CP2K was used to compute the minimum direct gaps of 11 crystals of space group R3 with PBE. The table collects the results. The structures themselves were not relaxed here. That was done before, with r2SCAN. The mean atomic mass is simply worked out from the chemical formula, not from the calculations.

| crystal | mean atomic mass (u) | minimum direct gap (eV) |
|---|---|---|
| Mg2SiGeO6 | 24.53 | 4.889 |
| YAl3O6 | 26.58 | 5.124 |
| Ti2ZnGeO6 | 32.97 | 1.865 |
| Zn2SiSnO6 | 37.35 | 2.555 |
| BaTiFe2O6 | 39.29 | 0.970 |
| Y2ScInO6 | 43.36 | 4.013 |
| MgHfCdGeO6 | 48.38 | 3.084 |
| MgCdWGeO6 | 48.92 | 1.901 |
| MgCdGePbO6 | 51.25 | 0.767 |
| Cr4Se3S3 | 54.11 | 0.254 |
| Ru4Si3Ge | 70.15 | 0.300 |

There is a clear trend. A higher mean atomic mass tends to come with a smaller minimum direct gap. A few crystals may break it. Y2ScInO6 and Ti2ZnGeO6 go against the trend. The mean atomic mass is 43.36 u for Y2ScInO6 and 32.97 u for Ti2ZnGeO6. But the minimum direct gap is 4.013 eV for Y2ScInO6 and 1.865 eV for Ti2ZnGeO6, so it is larger for Y2ScInO6.

Calculations like these cannot tell whether every one of these crystals can actually be made. Some exist only on paper.